## Elastic constant C33 and Debye temperature of crystals of three elements

Listed below are 15 crystals of three elements with their elastic constant C33 and Debye temperature, all calculated with SevenNet-l3i5 using SevenNet.

```
crystal,C33 (GPa),elastic Debye temperature (K)
Si7SnC8 (P3m1),422.2,816.07
Sc3AlO6 (R3),249.8,694.01
Hf3TiC4 (R-3m),434.3,574.78
Zr4HfO10 (R-3m),318.8,555.40
YPO4 (I4_1/amd),340.4,537.27
ZrCrN2 (P-3m1),419.2,517.71
GaAlP2 (P4/mmm),193.0,432.54
BaNbO3 (P6_3/mmc),204.2,408.15
HfW2C3 (P-3m1),404.9,366.52
CsNbO3 (P4mm),60.8,309.97
Co2RuSi6 (P-3m1),228.5,293.58
BaZn4Si3 (P4/mmm),95.9,256.28
In3AsN2 (P3m1),155.9,248.90
HfGeSe4 (I4_1/a),106.1,213.09
Ba5Se4O (I4/mmm),75.6,196.72
```

A higher elastic constant C33 mostly goes with a higher Debye temperature in this table. ZrCrN2 has a higher elastic constant C33 than Sc3AlO6, 419.2 GPa against 249.8 GPa. Its Debye temperature is nevertheless lower, 517.71 K against 694.01 K. In3AsN2 and CsNbO3 also depart from the tendency. Although In3AsN2 has the higher elastic constant C33 of the two (155.9 GPa against 60.8 GPa), its Debye temperature of 248.90 K is lower than the 309.97 K found for CsNbO3. Crystals that contain carbon, 3 in number, have a mean Debye temperature of 585.79 K, while the rest average 388.63 K.